Calculations with PBE in VASP yield the formation energy, mean nearest-neighbour distance and density of the 14 crystals of space group Imm2 in the table. The mean atomic mass is not a result of the calculations but follows from the formula.

```
crystal     formation energy (eV/atom)  mean atomic mass (u)  mean nearest-neighbour distance (Å)  density (g/cm³)
Ta3WMoC5                         −0.32                  88.3                                 2.21           13.411
TaNbWC3                          −0.36                  82.3                                 2.21           12.445
ZrHfWN3                          −1.14                  82.6                                 2.20           12.073
TiVW2N2                          −0.63                  82.4                                 2.07           11.723
TaCrN2                           −0.79                  65.2                                 2.12           11.213
HfTa2NbO8                        −2.79                  63.4                                 2.03            8.629
GaIn2N3                          −0.06                  56.9                                 2.04            6.497
Zn6SiGeO2                        −0.22                  52.5                                 2.23            5.617
GaIn2Sb2As                       −0.15                 103.0                                 2.66            5.358
Ga2InAs3                         −0.30                  79.8                                 2.52            5.175
Cd3Se2S                          −0.62                  87.9                                 2.61            5.116
GeAs2Te2S2                        0.04                  77.4                                 2.46            5.009
Zr3Si3N8                         −1.00                  33.6                                 1.81            4.674
Na2LiN3O6                        −0.89                  15.9                                 1.56            2.049
```

In the table, the largest mean nearest-neighbour distance belongs to GaIn2Sb2As (2.66 Å) and the smallest mean nearest-neighbour distance to Na2LiN3O6 (1.56 Å). A larger mean nearest-neighbour distance mostly goes with a higher mean atomic mass. The tendency does not hold for Zn6SiGeO2 and TiVW2N2: the mean nearest-neighbour distance of Zn6SiGeO2 is larger (2.23 Å against 2.07 Å), but its mean atomic mass, 52.5 u, is lower than that of TiVW2N2, 82.4 u. GeAs2Te2S2 and ZrHfWN3 form another exception. Although the mean nearest-neighbour distance of GeAs2Te2S2 is larger (2.46 Å against 2.20 Å), its mean atomic mass is lower (77.4 u against 82.6 u). Although the mean nearest-neighbour distance of Ta3WMoC5 (2.21 Å) is close to that of Zn6SiGeO2 (2.23 Å), their mean atomic mass differs clearly: 88.3 u against 52.5 u.